### Crystals that contain carbon compared by density and mean nearest-neighbour distance

This table holds calculated values of density and mean nearest-neighbour distance for 9 crystals that contain carbon. The calculations used PBEsol and were run in VASP. Unlike the other columns, the mean atomic mass comes from the formula and not from the calculations.

```
crystal            density (g/cm³)  mean nearest-neighbour distance (Å)  mean atomic mass (u)
Pb3C (P-4m2)                  9.78                               2.5370                 158.4
Hf2TaNbC4 (Imma)             12.22                               2.2477                  84.9
Zr2TaC2N (P3m1)               9.36                               2.2497                  66.9
SiGeSn2C4 (P-4m2)             6.01                               2.0125                  48.3
Ag2CO3 (P2_1/m)               6.20                               1.5887                  46.0
Ti4CS (I-4m2)                 4.35                               2.1339                  39.3
Zn3FeC4 (Immm)                6.35                               1.7610                  37.5
RbC8 (P6/mmm)                 2.52                               1.6230                  20.2
Al3BC3 (P6_3/mmc)             3.05                               1.9770                  18.3
```

Pb3C reaches the largest mean nearest-neighbour distance in the table (2.5370 Å), while Ag2CO3 has the smallest (1.5887 Å). As the mean atomic mass grows, the mean nearest-neighbour distance tends to grow with it, though not in every case. An exception appears between Ag2CO3 (mean atomic mass 46.0 u, mean nearest-neighbour distance 1.5887 Å) and Al3BC3 (mean atomic mass 18.3 u, mean nearest-neighbour distance 1.9770 Å). The mean atomic mass is higher for Ag2CO3, but its mean nearest-neighbour distance is smaller.